### Crystals that contain hafnium, band gaps

The table gives band gaps for 9 crystals that contain hafnium, calculated with WC in Quantum ESPRESSO. All calculations use structures relaxed with LDA. The mean atomic mass is not a calculated result but follows from the formula.

```
crystal             band gap (eV)  mean atomic mass (u)
ZrHfO4 (Pmmn)                 4.2                 55.62
Hf2TiSiO8 (I-4m2)             3.9                 46.74
Sr2HfTiO6 (Amm2)              2.6                 49.76
Sr2ZrHfS2O4 (I4/m)            2.5                 57.31
HfPbS3 (Pnma)                 1.0                 96.37
ZrHfPb2S6 (Pmc2_1)            0.9                 87.65
Zr3HfPb4S12 (Pm)              0.9                 83.28
ZrHfSiGe (Pmm2)               0.0                 92.61
HfNb2VN4 (P2/m)               0.0                 58.91
```

The 4 crystals that contain oxygen have a mean band gap of 3.3 eV, the others one of 0.6 eV. As a rule, though not in every case, the crystals with a larger band gap have a lower mean atomic mass. An exception is HfPbS3. Its band gap, 1.0 eV, is larger than that of HfNb2VN4, 0.0 eV, but its mean atomic mass, 96.37 u, is higher than the 58.91 u of HfNb2VN4.